**Outward shift of the neighbours and defect formation energy in point defects in crystals that contain oxygen**

Listed are 9 point defects in crystals that contain oxygen with their outward shift of the neighbours and defect formation energy, as calculated with PBEsol in the unnamed code.

| crystal | crystal structure | defect | mean outward shift of neighbours (Å) | defect formation energy (eV) |
|---|---|---|---|---|
| Ba3Sn2PbO9 | P-3m1 | Sn vacancy, cell of 29 atoms | 0.08 | 11.179 |
| K2TaNbO6 | Cm | O vacancy (site 4 of 4), cell of 29 atoms | 0.07 | 5.709 |
| LuScB2O6 | R-3 | O vacancy, cell of 39 atoms | −0.17 | 6.598 |
| Li3AlGa2O6 | Cm | O vacancy (site 3 of 4), cell of 35 atoms | −0.03 | 5.072 |
| Ba2NbGaO6 | P4/mmm | Ba vacancy, cell of 29 atoms | 0.05 | 8.809 |
| La3NbO7 | Cmcm | Nb vacancy, cell of 43 atoms | 0.29 | 17.099 |
| ThZrTiO6 | Cm | Th vacancy, cell of 35 atoms | 0.22 | 18.468 |
| Ba2ZrSnO6 | P4/mmm | O vacancy (next to 2 Zr), cell of 29 atoms | 0.00 | 6.678 |
| In2Ag2SO3 | Pm | Ag vacancy (next to 2 O), cell of 31 atoms | 0.04 | 0.551 |

The O vacancy in LuScB2O6 has the smallest outward shift of the neighbours (−0.17 Å), and the Nb vacancy in La3NbO7 the largest (0.29 Å). A larger outward shift of the neighbours tends to go with a higher defect formation energy. The Ag vacancy in In2Ag2SO3 departs from this: its outward shift of the neighbours is larger than that of the O vacancy in LuScB2O6 (0.04 Å against −0.17 Å), yet its defect formation energy is lower (0.551 eV against 6.598 eV). All defects are neutral. Their energies are given for atoms exchanged with the pure elements.